Calculations with optB88-vdW in SIESTA 5.4.2 gave the longitudinal speed of sound, mean nearest-neighbour distance and density of the 6 crystals of space group Fm-3m listed here. The mean atomic mass listed for each crystal followed from its formula and was not computed.

| crystal | longitudinal speed of sound (km/s) | mean atomic mass (u) | mean nearest-neighbour distance (Å) | density (g/cm³) |
|---|---|---|---|---|
| SrYPb6 | 2.5 | 177 | 3.5191 | 9.6 |
| Cs2AgBiBr6 | 2.8 | 106 | 3.0674 | 4.8 |
| Cs2InAgBr6 | 2.9 | 97 | 2.9883 | 4.6 |
| Ba2ZrPbO6 | 5.8 | 67 | 2.2877 | 7.1 |
| NbAlPb2O6 | 5.9 | 63 | 2.1247 | 8.4 |
| Ba2TiPbO6 | 5.8 | 63 | 2.1988 | 7.1 |

NbAlPb2O6 showed the highest longitudinal speed of sound in the table (5.9 km/s), while the lowest longitudinal speed of sound, 2.5 km/s, was found for SrYPb6. The crystals with the larger mean nearest-neighbour distance generally had the lower longitudinal speed of sound. Averaged over the 3 crystals that contain oxygen, the longitudinal speed of sound was 5.8 km/s, and over the rest 2.7 km/s.